Crystals of space group C2/c that contain sulfur and their calculated formation energy and band gap

The following table reports calculated values of the formation energy and band gap for 10 crystals of space group C2/c that contain sulfur, obtained at the PBE level in VASP.

| crystal | formation energy (eV/atom) | band gap (eV) |
|---|---|---|
| Li6Hf2S7 | -1.4532 | 1.9 |
| KMnS2 | -0.9055 | 0.2 |
| KCrS2 | -0.9031 | 0.2 |
| Zr2PtSnS8 | -0.8825 | 0.7 |
| HfSnS4 | -0.8143 | 0.9 |
| KNiS2 | -0.6052 | 0.0 |
| LiAuS2 | -0.4386 | 0.4 |
| InAuS3 | -0.2060 | 0.5 |
| GaAuS3 | -0.1748 | 0.4 |
| AuSbS2 | -0.1744 | 1.4 |

The largest band gap in the set belongs to Li6Hf2S7 (1.9 eV), and the smallest to KNiS2 (0.0 eV). The band gaps do not follow the formation energies in any recognisable way across these crystals.

Those 3 crystals in the table that contain potassium show a mean band gap of 0.1 eV, the rest one of 0.9 eV. A similar formation energy does not guarantee a similar band gap: GaAuS3 and AuSbS2, with -0.1748 eV/atom and -0.1744 eV/atom, have band gaps of 0.4 eV and 1.4 eV. Band gaps obtained with PBE generally fall below the measured values.